Table of minimum direct gap and effective hole mass for 7 crystals that contain cadmium. The calculations were done in VASP with PBE+U. The structures used here were relaxed with PBEsol first. Mean atomic mass comes straight from the formula, not from the calculations.

<table>
<tr><th>crystal</th><th>structure</th><th>minimum direct gap (eV)</th><th>mean atomic mass (u)</th><th>hole mass (mₑ)</th></tr>
<tr><td>Zn2Cd2TeSe3</td><td>Pm</td><td>0.909</td><td>90</td><td>0.235</td></tr>
<tr><td>CdS</td><td>P6_3mc</td><td>1.185</td><td>72</td><td>0.323</td></tr>
<tr><td>CdZnS2</td><td>P3m1</td><td>1.489</td><td>60</td><td>0.470</td></tr>
<tr><td>CdPbSeS</td><td>P3m1</td><td>1.571</td><td>108</td><td>0.672</td></tr>
<tr><td>Cd2SeSO8</td><td>Amm2</td><td>2.597</td><td>39</td><td>1.587</td></tr>
<tr><td>CdSiH2O4</td><td>Pm</td><td>2.696</td><td>26</td><td>1.281</td></tr>
<tr><td>TiCdH2O4</td><td>Pm</td><td>3.067</td><td>28</td><td>1.138</td></tr>
</table>

Of all crystals in the table, Cd2SeSO8 has the largest effective hole mass (1.587 mₑ) and Zn2Cd2TeSe3 the smallest effective hole mass (0.235 mₑ). There is a general tendency for a larger effective hole mass to come with a larger minimum direct gap. Compare Cd2SeSO8 with TiCdH2O4: effective hole mass is 1.587 mₑ and 1.138 mₑ, minimum direct gap is 2.597 eV and 3.067 eV. So Cd2SeSO8 has the larger effective hole mass but the smaller minimum direct gap. Splitting the table: the 3 crystals that contain oxygen average 1.335 mₑ in effective hole mass, the rest 0.425 mₑ.

These results don't settle whether each crystal can be made. Some of them exist only on paper.